The table below lists the formation energy and density of 12 crystals that contain nitrogen, calculated with PET-MAD-S 1.6 in UPET. Unlike the other columns, the mean atomic mass comes from the formula alone and not from the calculations.

| crystal | structure | mean atomic mass (u) | formation energy (eV/atom) | density (g/cm³) |
|---|---|---|---|---|
| ZnSnN2 | Pca2_1 | 53 | −0.0579 | 6.479 |
| Hf3C2N | I4/mmm | 96 | −1.4476 | 13.012 |
| Pt2AsN3 | P2_1 | 85 | 0.3665 | 11.023 |
| YScAl2N4 | Cmmm | 30 | −1.4427 | 4.613 |
| Al3InP3N | Pmm2 | 38 | −0.6149 | 3.389 |
| Sc3In2N5 | C2/m | 43 | −1.2976 | 6.106 |
| Zr3HfN4 | C2/m | 64 | −1.9678 | 8.766 |
| Zr2Hf2C3N | R3m | 74 | −1.3584 | 9.714 |
| HfNb2WN4 | Pmm2 | 76 | −1.1799 | 11.763 |
| ScAl5N6 | P3m1 | 22 | −1.6431 | 3.305 |
| Ga2InN3 | Immm | 49 | −0.0522 | 7.817 |
| Au4NCl | I-4m2 | 140 | 0.5338 | 12.504 |

The density ranges from 3.305 g/cm³ for ScAl5N6 to 13.012 g/cm³ for Hf3C2N. There is a broad tendency for the density to follow the mean atomic mass, so that a higher mean atomic mass mostly comes with a higher density. Compare ZnSnN2 with Ga2InN3. The former has the higher mean atomic mass, 53 u against 49 u, but its density is lower, 6.479 g/cm³ against 7.817 g/cm³. The atoms of ZnSnN2 are heavier than those of Ga2InN3, yet ZnSnN2 is less dense. The explanation is the volume per atom, which is 13.590 Å³ for ZnSnN2 and only 10.490 Å³ for Ga2InN3. Averaged over the 3 crystals that contain aluminium, the density is 3.769 g/cm³, against 9.687 g/cm³ for the rest.